Calculated gap between filled and empty levels and maximum atomic spin moment of point defects in crystals that contain oxygen

Calculated gap between filled and empty levels and maximum atomic spin moment for 6 point defects in crystals that contain oxygen are given in the table. The calculations used PBE as implemented in GPAW. These values refer to structures relaxed beforehand with PBEsol.

| crystal | crystal structure | defect | gap between filled and empty levels (eV) | max. spin moment of an atom (μB) |
|---|---|---|---|---|
| Zr2SiGeO8 | P-4m2 | Al-doped, cell of 24 atoms | 0.00 | 0.11 |
| HfSiO4 | F-43m | Bi-doped, cell of 24 atoms | 0.43 | 0.14 |
| SiGeN2O | Cm | N vacancy (next to 1 Ge and 2 Si), cell of 29 atoms | 0.63 | 0.16 |
| ScNbPb2O6 | Amm2 | 16.7% N | 0.00 | 0.25 |
| Ga2TeSO | Imm2 | As-doped, cell of 30 atoms | 0.41 | 0.29 |
| NaHO | P2_1/m | H vacancy, cell of 23 atoms | 0.28 | 0.46 |

Comparing the gap between filled and empty levels with the maximum atomic spin moment across the table, no consistent relation emerges. Al-doped Zr2SiGeO8 shows the smallest maximum atomic spin moment (0.11 μB), and the H vacancy in NaHO the largest (0.46 μB).